For 15 crystals that contain ruthenium, the formation energy, mean nearest-neighbour distance and density listed here come from calculations with HSE06, carried out in the unnamed code. The mean atomic mass listed in the table is not a result of the calculations. It follows directly from the chemical formula.

| crystal | formation energy (eV/atom) | mean nearest-neighbour distance (Å) | density (g/cm³) | mean atomic mass (u) |
|---|---|---|---|---|
| Ta2RuW (Heusler) | -0.4102 | 2.7588 | 16.6 | 161.70 |
| IrRu (C2/m) | -0.0220 | 2.6407 | 17.9 | 146.64 |
| RuSn2 (I4/mcm) | -0.1994 | 2.7707 | 9.7 | 112.83 |
| Ru3Ge (P6_3/mmc) | 0.0994 | 2.6105 | 11.6 | 93.96 |
| Ti3Ru2W (P4/mmm) | -0.6258 | 2.6642 | 9.9 | 88.26 |
| VRu (CsCl type) | -0.3362 | 2.5714 | 9.6 | 76.01 |
| ZrRuSi (Ima2) | -1.1154 | 2.5662 | 7.8 | 73.46 |
| Ni2Ru2SiGe (P4mm) | -0.4212 | 2.3550 | 9.2 | 70.04 |
| Al4RuOs (Pmc2_1) | -0.6589 | 2.5576 | 8.0 | 66.54 |
| V5Ru (Cmmm) | -0.3030 | 2.5141 | 7.6 | 59.30 |
| V7Ru (I4/mmm) | -0.2430 | 2.5279 | 7.3 | 57.21 |
| Ba2AlRuO6 (Fm-3m) | -2.3281 | 2.1292 | 6.8 | 49.87 |
| Sr2TiRuO6 (Fm-3m) | -2.5730 | 2.1058 | 5.9 | 42.02 |
| BaCaRuBO6 (F-43m) | -1.6372 | 1.9677 | 6.1 | 38.53 |
| Al7Ru (Cmmm) | -0.2122 | 2.7229 | 4.0 | 36.24 |

Broadly speaking, a larger mean nearest-neighbour distance goes hand in hand with a higher mean atomic mass in this table. Al7Ru and Ni2Ru2SiGe go against the tendency: Al7Ru has the larger mean nearest-neighbour distance of the two (2.7229 Å against 2.3550 Å), while its mean atomic mass is lower (36.24 u against 70.04 u).

With a mean nearest-neighbour distance of 2.6407 Å for IrRu and 2.6105 Å for Ru3Ge, the two crystals are nearly matched, but their mean atomic mass is not, at 146.64 u and 93.96 u. BaCaRuBO6 has the smallest mean nearest-neighbour distance in the table (1.9677 Å), and RuSn2 the largest (2.7707 Å).